Table of band gaps for crystals with the rock-salt structure

We calculated the band gaps of 6 crystals with the rock-salt structure with TASK. The calculations were run in GPAW 26.7.0. The results are in the table. The structures used here come from an earlier relaxation with PBE. The mean atomic mass is not a calculated result. It follows from the formula.

```
crystal  mean atomic mass (u)  band gap (eV)
LiCl                     21.2           9.49
AgCl                     71.7           2.51
LiH                       4.0           5.36
GaN                      41.9           1.43
CaS                      36.1           3.75
LiF                      13.0          12.65
```

The largest band gap belongs to LiF, with 12.65 eV. The smallest band gap belongs to GaN, with 1.43 eV. In most cases, a larger band gap goes with a lower mean atomic mass. There may be exceptions. The trend does not hold for LiCl and LiH. LiCl has a band gap of 9.49 eV and LiH one of 5.36 eV. Still, the mean atomic mass of LiCl is higher: 21.2 u against 4.0 u. Taking only the 3 crystals that contain lithium, the mean band gap is 9.17 eV. Taking all the others, it is 2.56 eV.